## On the maximum shift of a host atom, outward shift of the neighbours and density of states near the Fermi level of tungsten vacancies in crystals that contain nitrogen

The 9 tungsten vacancies in crystals that contain nitrogen in the following table are characterised by their maximum shift of a host atom, outward shift of the neighbours and density of states near the Fermi level, each value being the result of a calculation with PBEsol in VASP.

| crystal | crystal structure | defect | max. shift of a host atom (Å) | mean outward shift of neighbours (Å) | DOS within 0.4 eV of the Fermi level (states/eV per atom) |
|---|---|---|---|---|---|
| WMoN2 | P3m1 | W vacancy (site 2 of 2), cell of 31 atoms | 0.11 | -0.006 | 0.361 |
| WN | P6_3/mmc | W vacancy (site 2 of 2), cell of 31 atoms | 0.10 | -0.004 | 0.316 |
| WMo3N4 | P-3m1 | W vacancy, cell of 31 atoms | 0.10 | 0.001 | 0.379 |
| TiWN | P3m1 | W vacancy, cell of 26 atoms | 0.06 | 0.028 | 0.449 |
| TaWN2 | P-6m2 | W vacancy, −1.2% biaxial strain in the (0001) plane, cell of 35 atoms | 0.12 | 0.048 | 0.224 |
| W2MoN3 | R32 | W vacancy, cell of 23 atoms | 0.07 | 0.056 | 0.433 |
| TiWN2 | P3m1 | W vacancy (site 2 of 2), cell of 31 atoms | 0.22 | 0.071 | 0.600 |
| TiTaWN3 | P-6 | W vacancy, cell of 35 atoms | 0.09 | 0.075 | 0.236 |
| ZrWN2 | P-6m2 | W vacancy, cell of 31 atoms | 0.43 | 0.255 | 0.388 |

The highest density of states near the Fermi level in the table belongs to the W vacancy in TiWN2 and the lowest to the W vacancy in TaWN2, the two values being 0.600 states/eV per atom and 0.224 states/eV per atom. The density of states near the Fermi level and the outward shift of the neighbours of these crystals do not appear to be related in any clear way.